## Sheets that contain bromine, calculated ionisation energy and mean nearest-neighbour distance

The table below lists the ionisation energy and mean nearest-neighbour distance of 13 sheets that contain bromine, calculated at the PBEsol level with VASP.

| crystal | ionisation energy (eV) | mean nearest-neighbour distance (Å) |
|---|---|---|
| NbIBrO | 5.521 | 2.286 |
| ZrBrN | 6.249 | 2.380 |
| MgNiBr3Cl | 6.164 | 2.478 |
| CrFeBr6 | 6.304 | 2.483 |
| TiBr2 | 4.331 | 2.568 |
| Na2ReIBr5 | 6.122 | 2.622 |
| Na2ReI3Br3 | 6.029 | 2.675 |
| MgCdBr4 | 7.136 | 2.693 |
| HfBr2 | 4.192 | 2.719 |
| ZnSnI4Br2 | 6.330 | 2.720 |
| ZrBr2 | 4.300 | 2.728 |
| Ge2IBr3 | 6.092 | 2.826 |
| La2GeBr2 | 4.672 | 3.046 |

For this set of crystals, knowing the mean nearest-neighbour distance gives little guide to the ionisation energy. For ionisation energy, the extremes are MgCdBr4 at 7.136 eV and HfBr2 at 4.192 eV, the former being the highest and the latter the lowest in the table. ZnSnI4Br2 and ZrBr2 are almost level on mean nearest-neighbour distance, at 2.720 Å and 2.728 Å, yet the ionisation energy is 6.330 eV for the one and 4.300 eV for the other.